Using SIESTA with PBE, the mean nearest-neighbour distance, band gap and density were calculated for 13 crystals that contain sodium, and the table below gives the values. As a rule, the band gaps obtained with PBE are smaller than measured band gaps. With PBE, calculated volumes are usually a little too large, and the densities correspondingly a little too low. Some of these crystals exist only on paper, and calculations like these do not show which of them can be made.

| crystal | structure | mean nearest-neighbour distance (Å) | band gap (eV) | density (g/cm³) |
|---|---|---|---|---|
| Na3LiC4 | Pmm2 | 1.90 | 3.2 | 1.544 |
| Na2WSnO6 | R-3 | 2.04 | 2.3 | 6.014 |
| Na6LiCuS4 | C2/m | 2.52 | 2.2 | 2.014 |
| Na2WS4 | spinel | 2.42 | 1.7 | 3.377 |
| Na3Cu5O4 | Cm | 1.98 | 0.8 | 4.324 |
| KNa2AuO | P4/mmm | 2.59 | 0.5 | 4.309 |
| NaAu | CsCl type | 3.01 | 0.0 | 8.698 |
| NaVS2 | R3m | 2.56 | 0.0 | 3.084 |
| Na2CuBiF6 | P4/mmm | 2.32 | 0.0 | 3.908 |
| NaAg2 | cubic Laves | 3.01 | 0.0 | 6.055 |
| NaAu3 | Fm-3m | 2.90 | 0.0 | 13.587 |
| NaSr2OsS6 | Fm-3m | 2.58 | 0.0 | 4.126 |
| Na4PtRuSb4 | C2/m | 2.87 | 0.0 | 5.594 |

In most cases, a crystal with a larger band gap has a smaller mean nearest-neighbour distance. KNa2AuO and Na2CuBiF6 run against this tendency: the band gap of KNa2AuO is larger (0.5 eV against 0.0 eV), yet its mean nearest-neighbour distance is larger (2.59 Å against 2.32 Å).